Comparing crystals that contain selenium by minimum direct gaps

Below you will find 8 crystals that contain selenium. Their minimum direct gaps were calculated with HSE06, and the unnamed code was the program used. For the geometry, the structures were taken as relaxed earlier with LDA. The column with the mean atomic mass is worked out from the formula and is not an output of the calculations.

| crystal | minimum direct gap (eV) | mean atomic mass (u) |
|---|---|---|
| MgZn3Hg2Se6 (P31m) | 1.70 | 91 |
| SrTiSeO2 (Pmm2) | 2.27 | 49 |
| MgZn3Sn2Se6 (P31m) | 1.29 | 78 |
| MgZn3Be2Se6 (P31m) | 3.44 | 59 |
| MgZn3Pb2Se6 (P31m) | 1.46 | 92 |
| GaCuTeSe (I2_12_12_1) | 1.26 | 85 |
| MgZn3Cd2Se6 (P31m) | 2.32 | 77 |
| ZnCdTeSe (R3m) | 0.93 | 96 |

One trend stands out: when the minimum direct gap is larger, the mean atomic mass is in most cases lower. Looking closely, MgZn3Hg2Se6 and MgZn3Sn2Se6 do not fit the pattern. The minimum direct gap is 1.70 eV for MgZn3Hg2Se6 and 1.29 eV for MgZn3Sn2Se6, while the mean atomic mass is 91 u for MgZn3Hg2Se6 and 78 u for MgZn3Sn2Se6, so the mean atomic mass of MgZn3Hg2Se6 is higher. Likewise, comparing MgZn3Pb2Se6 and GaCuTeSe shows that the tendency does not always hold. The minimum direct gap is larger for MgZn3Pb2Se6 (1.46 eV) than for GaCuTeSe (1.26 eV), but the mean atomic mass is higher for MgZn3Pb2Se6 (92 u) than for GaCuTeSe (85 u). Among these crystals, MgZn3Be2Se6 has the largest minimum direct gap (3.44 eV). The smallest value, 0.93 eV, is found for ZnCdTeSe.